Results for selenium vacancies: gap between filled and empty levels and defect formation energy

The calculations used PBE as implemented in GPAW. They were carried out for 10 selenium vacancies. The table gives the resulting gap between filled and empty levels and defect formation energy.

| crystal | crystal structure | defect | gap between filled and empty levels (eV) | defect formation energy (eV) |
|---|---|---|---|---|
| InCuSe2 | I-42d | Se vacancy, cell of 31 atoms | 0.10 | 1.9 |
| Sb2TeSe2 | – | Se vacancy (6-fold site), sheet, cell of 34 atoms | 0.25 | 1.6 |
| GaAuGeSe4 | I-4 | Se vacancy, cell of 34 atoms | 0.60 | 1.3 |
| Cd2TeSe | P3m1 | Se vacancy, cell of 35 atoms | 0.81 | 2.6 |
| Cd6Se5S | Cm | Se vacancy (site 2 of 5), cell of 23 atoms | 0.83 | 2.7 |
| CdHgSeS | Pmm2 | Se vacancy, cell of 31 atoms | 0.87 | 1.7 |
| Bi2Se3O10 | C2/c | Se vacancy (4-fold site), cell of 29 atoms | 0.93 | 4.8 |
| Cd2SeS | P3m1 | Se vacancy, cell of 35 atoms | 1.23 | 2.5 |
| MgZnSeS | P3m1 | Se vacancy (site 4 of 4), cell of 47 atoms | 1.57 | 3.5 |
| Zn2SeS | P-4m2 | Se vacancy, +3% biaxial strain in the (001) plane, cell of 31 atoms | 1.61 | 3.6 |

- Crystals with a larger gap between filled and empty levels mostly have a higher defect formation energy as well.
- Compare the Se vacancy in GaAuGeSe4 with the Se vacancy in InCuSe2. The Se vacancy in GaAuGeSe4 has the larger gap between filled and empty levels of the two, 0.60 eV against 0.10 eV. Its defect formation energy is still lower, 1.3 eV against 1.9 eV. This pair is an exception.
- Sorted by gap between filled and empty levels, the table starts with the Se vacancy in InCuSe2 at 0.10 eV. It ends with the Se vacancy in Zn2SeS at 1.61 eV.

The defects are neutral. Their energies refer to atoms exchanged with the pure elements.